For 11 point defects in crystals that contain bismuth, change in volume per atom and substitution energy were calculated with PBEsol in VASP 6.6.1 and are tabulated below.

\begin{tabular}{lrrrr}
\hline
crystal & crystal structure & defect & change in volume (\%) & substitution energy (eV) \\
\hline
BiVO4 & I4\_1/a & Mg-doped, cell of 24 atoms & -5.368 & -0.8 \\
Bi2Se & I4\_1/amd & P-doped, cell of 24 atoms & -0.860 & 1.0 \\
Ca4BiAs & I4mm & P-doped, cell of 30 atoms & -0.559 & 0.2 \\
LiBiCl6 & R-3 & Zn-doped, cell of 32 atoms & -0.459 & 0.5 \\
Nb3Bi & Pm-3n & Cd-doped, cell of 32 atoms & -0.303 & 1.2 \\
Ba2TaBiO6 & R-3 & Pb-doped, cell of 40 atoms & -0.280 & 1.0 \\
NdBi2BrO4 & P4/mmm & Pb-doped, cell of 32 atoms & 0.091 & -0.1 \\
Ba4Bi3 & I-43d & Pb-doped, cell of 28 atoms & 0.120 & 1.1 \\
SrBi2O6 & P-31m & N-doped, cell of 27 atoms & 0.742 & 4.5 \\
Ag2BiO3 & Pc & Hg-doped, cell of 24 atoms & 2.296 & -0.1 \\
Bi2Sb2Te3Se3 & C2/m & I-doped, cell of 30 atoms & 2.529 & 0.1 \\
\hline
\end{tabular}

Sorting by the change in volume per atom gives no clear trend in the substitution energy. N-doped SrBi2O6 shows the highest substitution energy here (4.5 eV), while Mg-doped BiVO4 shows the lowest (-0.8 eV). These defects carry no charge, and their energies assume atoms exchanged with the pure elements.